For 14 point defects in crystals that contain titanium I computed the distance to the site's neighbours and density of states near the Fermi level using PBEsol as implemented in VASP 6.6.1. The values are collected below.

| crystal | crystal structure | defect | mean distance to neighbours (Å) | DOS within 0.4 eV of the Fermi level (states/eV per atom) |
|---|---|---|---|---|
| TiAg | P4/nmm | 25% In | 2.933 | 0.7 |
| Ti | hcp | Hf-doped, cell of 36 atoms | 2.911 | 1.3 |
| Ti3Au | Pm-3n | 12.5% Ag | 2.831 | 1.1 |
| Ti3TaSi3Ge | Pmm2 | 8.33% Zr, −1.2% biaxial strain in the (001) plane | 2.825 | 0.6 |
| Ti2WMoSi4 | Pmm2 | Zr-doped, cell of 32 atoms | 2.818 | 0.5 |
| TiTaAl2 | Cmmm | Mo-doped, cell of 36 atoms | 2.808 | 0.6 |
| TiSi2 | Cmcm | 12.5% Ga | 2.752 | 0.3 |
| TiAl3CuPt | Amm2 | 16.7% Zn | 2.749 | 0.5 |
| TiPt8 | I4/mmm | 4.17% Ni | 2.738 | 0.9 |
| ZrTiSi2 | Pmn2_1 | 25% Ge | 2.670 | 0.4 |
| Ti3NiSi4 | Pm | 25% Ge | 2.615 | 0.6 |
| TiNbC2 | R-3m | Zr-doped, cell of 28 atoms | 2.246 | 0.3 |
| ZrTi2N3 | P-3m1 | Mo-doped, cell of 24 atoms | 2.221 | 0.4 |
| ZrTiN2 | R-3m | 25% Hf | 2.207 | 0.4 |

In this set the distance to the site's neighbours is smallest for ZrTiN2 with 25% Hf (2.207 Å) and largest for TiAg with 25% In (2.933 Å). On the whole, the distance to the site's neighbours is larger where the density of states near the Fermi level is higher. TiPt8 with 4.17% Ni does not fit this: its density of states near the Fermi level is higher than that of Zr-doped Ti2WMoSi4 (0.9 states/eV per atom against 0.5 states/eV per atom), yet its distance to the site's neighbours is smaller (2.738 Å against 2.818 Å). Mean distance to the site's neighbours: 2.366 Å over the 3 crystals that contain zirconium, 2.748 Å over the rest.